The table below lists the maximum zone-centre phonon frequency without LO shift, formation energy, minimum optical phonon frequency and density of 10 crystals that contain potassium, all calculated with PET-OMAD-S in UPET.

| crystal | structure | max. phonon at Γ, no LO shift (cm⁻¹) | formation energy (eV/atom) | min. optical phonon at Γ (cm⁻¹) | density (g/cm³) |
|---|---|---|---|---|---|
| KTi2PC | P4mm | 567.9 | −0.439 | 81 | 2.745 |
| K2S3 | Pnma | 429.7 | −0.830 | 36 | 2.216 |
| K2ScTlCl6 | P4/mmm | 367.4 | −1.686 | −145 | 2.830 |
| CsKMgTe2 | P-4m2 | 229.0 | −0.723 | 53 | 3.689 |
| K2PbPBr | Cmmm | 214.4 | −0.564 | 29 | 3.842 |
| KNaCl2 | R-3m | 186.5 | −1.896 | 110 | 2.123 |
| KZnSb | P4/nmm | 172.7 | −0.353 | 41 | 4.488 |
| K2S | antifluorite | 163.3 | −1.086 | 125 | 1.856 |
| KIn6Ag4 | P-6m2 | 149.8 | −0.099 | 43 | 7.569 |
| K3BrCl2 | I4/mmm | 140.5 | −1.932 | 39 | 2.312 |

KIn6Ag4 has the highest density in the table (7.569 g/cm³), and K2S has the lowest density (1.856 g/cm³). Crystals with a higher density mostly have a higher formation energy as well, though not in every case. One exception is K3BrCl2 compared with K2S: the density of K3BrCl2 is higher (2.312 g/cm³ against 1.856 g/cm³), but its formation energy is lower, at −1.932 eV/atom against −1.086 eV/atom. Likewise for K2ScTlCl6 and K2S3, the density is higher for K2ScTlCl6 (2.830 g/cm³, compared with 2.216 g/cm³ for K2S3), and still the formation energy of K2ScTlCl6 is lower (−1.686 eV/atom, compared with −0.830 eV/atom). Negative entries in the phonon table are the usual way of listing imaginary frequencies, so any of them means this form of the structure is not stable.